For 11 selenium vacancies, the defect formation energy, outward shift of the neighbours and maximum shift of a host atom were calculated with PBE+D3(BJ) using VASP. The results are collected in the following table.

<table>
<tr><th>crystal</th><th>crystal structure</th><th>defect</th><th>defect formation energy (eV)</th><th>mean outward shift of neighbours (Å)</th><th>max. shift of a host atom (Å)</th></tr>
<tr><td>BiSb3Te4Se2</td><td>Cm</td><td>Se vacancy (next to 1 Bi and 5 Sb), cell of 29 atoms</td><td>2.00</td><td>-0.11</td><td>0.344</td></tr>
<tr><td>NbVSe4</td><td>P-6m2</td><td>Se vacancy (next to 3 V), cell of 23 atoms</td><td>2.06</td><td>0.27</td><td>0.710</td></tr>
<tr><td>TaSeS</td><td>P3m1</td><td>Se vacancy (site 1 of 4), cell of 35 atoms</td><td>2.88</td><td>0.26</td><td>0.551</td></tr>
<tr><td>ZrHf2Se3S3</td><td>P3m1</td><td>Se vacancy (site 3 of 3), cell of 35 atoms</td><td>3.65</td><td>0.04</td><td>0.045</td></tr>
<tr><td>Ti2TaSnSe8</td><td>P2/m</td><td>Se vacancy (site 3 of 4), cell of 23 atoms</td><td>2.77</td><td>0.27</td><td>0.322</td></tr>
<tr><td>Mo2Se3S</td><td>P-6m2</td><td>Se vacancy (site 2 of 3), cell of 35 atoms</td><td>2.93</td><td>-0.03</td><td>0.037</td></tr>
<tr><td>Sn2SeS3</td><td>P3m1</td><td>Se vacancy, cell of 23 atoms</td><td>1.42</td><td>0.00</td><td>0.621</td></tr>
<tr><td>Zr2Te3Se</td><td>P3m1</td><td>Se vacancy, cell of 23 atoms</td><td>3.75</td><td>0.05</td><td>0.049</td></tr>
<tr><td>Mo4TeSe7</td><td>P3m1</td><td>Se vacancy (site 5 of 7), cell of 35 atoms</td><td>3.08</td><td>0.03</td><td>0.101</td></tr>
<tr><td>Hf2TiSe6</td><td>P-3m1</td><td>Se vacancy (site 1 of 3), cell of 35 atoms</td><td>3.71</td><td>0.01</td><td>0.023</td></tr>
<tr><td>Hf2TiTa2Se10</td><td>P3m1</td><td>Se vacancy (site 4 of 10), cell of 44 atoms</td><td>3.44</td><td>0.17</td><td>0.179</td></tr>
</table>

As a rule, though not without exceptions, a higher defect formation energy is accompanied by a smaller maximum shift of a host atom. The trend does not hold for all pairs. The defect formation energy of the Se vacancy in Zr2Te3Se is higher than that of the Se vacancy in Mo2Se3S (3.75 eV against 2.93 eV), but its maximum shift of a host atom is larger (0.049 Å against 0.037 Å). The defects are neutral, and their energies are for atoms exchanged with the pure elements.